Table of minimum direct gaps for 7 crystals of three elements. The calculations were done in VASP with LAK. All geometries had been relaxed with r2SCAN before this step. The mean atomic mass doesn't depend on the calculations at all. It follows from the formula.

```
crystal   structure  minimum direct gap (eV)  mean atomic mass (u)
Al3B4N7         R3m                    5.101                    16
Mg3Zn5O8         Pm                    2.299                    33
Na3AsS4       I-42m                    2.926                    34
AlIn4P5         R3m                    1.916                    64
TiRuO3          R3c                    0.752                    39
ZrHfS4         R-3m                    0.524                    66
Zr4HfO10       Immm                    4.147                    47
```

The minimum direct gap of Al3B4N7 is largest in the table at 5.101 eV, while that of ZrHfS4 is smallest at 0.524 eV. Roughly speaking, mean atomic mass runs against minimum direct gap: a larger minimum direct gap mostly goes with a lower mean atomic mass. Not every pair follows it. For Zr4HfO10 the minimum direct gap is 4.147 eV and for Mg3Zn5O8 it is 2.299 eV, but the mean atomic mass of Zr4HfO10 (47 u) is higher than that of Mg3Zn5O8 (33 u).